**Table of band gaps for crystals of space group P-43m**

The table lists band gaps for 10 crystals of space group P-43m, calculated with r2SCAN in GPAW. Geometries come from a prior relaxation with PBEsol. The mean atomic mass column comes from the formula alone.

| crystal | band gap (eV) | mean atomic mass (u) |
|---|---|---|
| GeC7 | 2.610 | 20 |
| TaCu3S4 | 2.082 | 62 |
| SiSn3C4 | 1.966 | 54 |
| TaCu3Se4 | 1.752 | 86 |
| TaCu3Te4 | 1.236 | 110 |
| K4SnTe4 | 1.132 | 87 |
| Ga3InAs4 | 0.631 | 78 |
| SiGe7 | 0.486 | 67 |
| Si5C3 | 0.000 | 22 |
| W3SiC4 | 0.000 | 78 |

- The series TaCu3S4 2.082 eV, TaCu3Se4 1.752 eV, TaCu3Te4 1.236 eV changes one element down a group, and the band gap drops with each step.
- Band gap and mean atomic mass show no clear relation in this table.
- Mean band gap: 0.613 eV for the 4 crystals that contain silicon, 1.574 eV for the rest.